### Table of volume per atom and elastic constant C11 for crystals of space group P3m1

This table holds calculated volume per atom and elastic constant C11 for 11 crystals of space group P3m1. The method is Stillinger-Weber, and the program is LAMMPS.

| crystal | volume per atom (Å³) | C11 (GPa) |
|---|---|---|
| Zn3Cd2HgS6 | 22.199 | 135.5 |
| Zn6Se5S | 22.299 | 106.2 |
| Cd3Hg3TeS5 | 26.309 | 101.0 |
| ZnCdHgSe3 | 26.032 | 100.7 |
| Cd6Se5S | 27.191 | 100.3 |
| Cd6TeSe3S2 | 27.640 | 94.1 |
| Hg6TeSeS4 | 26.813 | 85.5 |
| Hg6Se5S | 27.603 | 81.9 |
| Zn3Cd3Te5Se | 29.991 | 81.5 |
| Zn2CdHgTe4 | 30.950 | 80.6 |
| HgZnTe2 | 30.882 | 77.7 |

Crystals with a larger volume per atom mostly have a lower elastic constant C11. Cd3Hg3TeS5 and ZnCdHgSe3 go against this. Cd3Hg3TeS5 has the larger volume per atom, 26.309 Å³ to 26.032 Å³, while its elastic constant C11 of 101.0 GPa is higher than the 100.7 GPa of ZnCdHgSe3. The volume per atom of Zn3Cd2HgS6 is 22.199 Å³, that of Zn6Se5S 22.299 Å³, close to each other. Yet the elastic constant C11 is 135.5 GPa for Zn3Cd2HgS6 and 106.2 GPa for Zn6Se5S. In Zn6Se5S 106.2 GPa, Cd6Se5S 100.3 GPa, Hg6Se5S 81.9 GPa, one element moves down its group and the elastic constant C11 decreases step by step.